For each of 9 hafnium-doped crystals, the substitution energy and change in volume per atom were calculated with MACE-MPA-0, using MACE 0.3.16, and are entered in the table.

| crystal | crystal structure | defect | substitution energy (eV) | change in volume (%) |
|---|---|---|---|---|
| LaB4C2 | Amm2 | Hf-doped, cell of 28 atoms | 3.016 | 0.168 |
| Al3In2AsP4 | Imm2 | Hf-doped, cell of 30 atoms | -0.157 | -0.346 |
| ZrTiN2 | R-3m | Hf-doped, cell of 28 atoms | -0.328 | 1.672 |
| ZrTi3Si8 | Cm | Hf-doped, cell of 24 atoms | 0.012 | 1.626 |
| Y3SiBrN4 | P-43m | Hf-doped, cell of 36 atoms | 0.429 | -1.843 |
| ZrZnNi4 | F-43m | Hf-doped, cell of 24 atoms | -0.125 | -0.414 |
| Nb3Ga | Pm-3n | Hf-doped, cell of 32 atoms | -0.076 | 0.613 |
| ZrO2 | I4_1/amd | Hf-doped, cell of 54 atoms | -0.667 | -0.258 |
| TiW | Cmmm | Hf-doped, cell of 32 atoms | 0.478 | 1.050 |

Of all entries, Hf-doped ZrTiN2 shows the largest change in volume per atom (1.672 %) and Hf-doped Y3SiBrN4 the smallest (-1.843 %). Between the substitution energy and the change in volume per atom there is no clear connection in this set. For the 3 entries that contain titanium, the mean change in volume per atom comes to 1.449 %, against -0.347 % for the others. Each defect is neutral, and its energy assumes atoms are exchanged with the pure elements.